## Calculated effective electron mass and density of crystals that contain fluorine

The table below holds 19 crystals that contain fluorine. Its columns give the effective electron mass and density. The values come from calculations with PBE+D3(BJ) in CP2K.

```
crystal,electron mass (mₑ),density (g/cm³)
CsCdIF2 (Pmmm),0.350,5.0
CsAgF2 (R-3m),0.456,5.7
Rb2ClF (P4/mmm),0.465,3.0
Rb3KCl2F2 (Pm),0.487,2.7
K2ClF (Pma2),0.507,2.1
SrF2 (fluorite),0.508,4.2
CsAuF2 (R-3m),0.518,7.5
CsK3F4 (Pm-3m),0.526,3.1
BaSrF4 (P4/mmm),0.529,4.5
Sr4H7F (P-43m),0.558,3.2
BaSrCl2F2 (Imma),0.562,4.2
CuSbBr2F2 (Pmn2_1),0.604,5.4
Na2LiF3 (Immm),0.610,2.7
Li2ClF (P4/mmm),0.611,2.3
CuSbCl2F2 (Pmn2_1),0.697,4.6
LuAgPF (R3m),1.134,8.3
AgAuF4 (I4/mcm),1.527,6.9
KIF2 (R-3m),2.456,3.5
KAuF4 (I4/mcm),3.117,4.8
```

Compare the density with the effective electron mass. No clear pattern connects the two in this table.